# Calculated volume per atom and maximum zone-centre phonon frequency without LO shift of crystals that contain titanium

We calculate the volume per atom and maximum zone-centre phonon frequency without LO shift of 19 crystals that contain titanium with PET-OMat-S, using UPET, and collect the results in the table below.

```
crystal      structure  volume per atom (Å³)  max. phonon at Γ, no LO shift (cm⁻¹)
TiTaW2          P4/mmm                 16.60                                246.79
TiAgIrMo          Pmm2                 15.70                                248.05
TiSe           WC type                 17.28                                276.65
HfTiOs2As2        Amm2                 15.97                                288.57
Ti2AlRh         P4/mmm                 15.63                                306.09
Ti3AlRu2        P4/mmm                 15.08                                328.66
TiTa3Co8         P-4m2                 12.52                                358.72
TiNi2RuSi8        Cmmm                 14.47                                379.54
Ti3Al2Ni3           Pm                 13.80                                390.80
Ti2Ta2Si3Ge         Pm                 15.84                                392.63
TiVCoSi2         I-4m2                 14.13                                571.76
ZrTiV2N4          Pmm2                  9.96                                591.04
TiV3SnC3          P3m1                 14.08                                592.78
TiTaVN3           Imm2                  9.83                                607.75
TiCrRu2N2         P4mm                 11.16                                625.49
ZrTi2Mo2N5        C2/m                 10.39                                670.26
HfTi2MoO8         C222                 12.78                                776.45
Ca2TiMoO6         I4/m                 12.01                                788.74
HfTiW2N4O4          Cm                 13.57                                884.65
```

The table shows a tendency for the volume per atom to decrease as the maximum zone-centre phonon frequency without LO shift increases. HfTiW2N4O4 departs from this tendency. Its maximum zone-centre phonon frequency without LO shift is higher than that of ZrTiV2N4 (884.65 cm⁻¹ against 591.04 cm⁻¹), but its volume per atom is larger (13.57 Å³ against 9.96 Å³).